The table below lists the effective hole mass, density and effective electron mass of 6 crystals of two elements. All values were calculated with LDA in ABINIT.

| crystal | structure | hole mass (mₑ) | density (g/cm³) | electron mass (mₑ) |
|---|---|---|---|---|
| SnO2 | rutile | 1.38 | 7.0 | 0.19 |
| LiCl | rock salt | 1.21 | 2.3 | 0.42 |
| BeO | wurtzite | 1.05 | 3.1 | 0.66 |
| SiC | zinc blende | 0.51 | 3.3 | 0.29 |
| SrS | rock salt | 0.48 | 3.9 | 0.39 |
| InP | zinc blende | 0.11 | 4.9 | 0.05 |

The density and the effective electron mass mostly move in opposite directions. A crystal with a higher density usually has a smaller effective electron mass. Compare SnO2 and InP: the density is higher for SnO2 (7.0 g/cm³ as opposed to 4.9 g/cm³), yet the effective electron mass of SnO2 is larger, at 0.19 mₑ against 0.05 mₑ. At the upper end of the density values is SnO2, with 7.0 g/cm³. At the lower end is LiCl, with 2.3 g/cm³.